Calculated volume per atom and density of crystals of four elements

Listed below are the volume per atom and density of 17 crystals of four elements. All values were obtained from PET-OMat-S calculations in UPET 0.3.1.

```
crystal	structure	volume per atom (Å³)	density (g/cm³)
BaGaCuH6	F-43m	11.897	4.3
Ag4SiGeS6	P1	22.284	4.5
Al3Ga2InN6	Cm	11.830	4.9
Ga6AsP2N3	P3m1	16.463	5.0
ZrZnAg2Se4	I-42m	27.029	5.3
Y2Sc3InN6	C2/m	12.843	5.5
Co2NiPtSi8	I4/mmm	13.708	6.0
ZrHfTi2Si4	Pmmm	16.417	6.0
HfTiNi2O6	R3	10.928	6.7
In2Ni3PBr	R3m	17.186	7.1
TaNb3N4O4	P1	11.058	7.3
CrFePd2P2	P-62m	13.760	7.7
SrTiNi2Bi2	R3m	23.067	8.0
VPb2BiO6	P4/mmm	14.748	8.7
Al4NiIrRu2	R-3m	13.177	8.8
FeCo3Ni3Ge	P4mm	11.152	9.0
Mg2CoIr5B2	P4/mbm	12.948	14.0
```

ZrZnAg2Se4 has the largest volume per atom of all entries, 27.029 Å³, while HfTiNi2O6 has the smallest volume per atom, 10.928 Å³. The density and the volume per atom show no systematic relation here. For each crystal, the density in g/cm³ is 1.6605 times the mean atomic mass in u divided by the volume per atom in Å³.